The following table gives calculated values of minimum direct gaps for 6 crystals of two elements. The calculations were carried out in Quantum ESPRESSO at the rVV10 level. The structures used here were not relaxed in the present calculations but had previously been relaxed with HSE06. The mean atomic mass in the table is not a result of the calculations but follows directly from the chemical formula.

```
crystal          minimum direct gap (eV)  mean atomic mass (u)
MgS (P4_2/mnm)                      3.23                    28
ZnS (P4_2/mnm)                      2.00                    49
MgSe (wurtzite)                     2.49                    52
Ta2O5 (Cmmm)                        2.95                    63
CdS (P4_2/mnm)                      0.99                    72
BeS (P4_2/mnm)                      3.91                    21
```

Of all the crystals listed, BeS shows the largest minimum direct gap (3.91 eV) and CdS the smallest (0.99 eV). Crystals with a higher mean atomic mass tend to have a smaller minimum direct gap, although the trend is not strict. Not all crystals follow the trend, as Ta2O5 and ZnS show. The mean atomic mass is higher for Ta2O5 (63 u versus 49 u), but the minimum direct gap of Ta2O5, 2.95 eV, is larger than that of ZnS, 2.00 eV.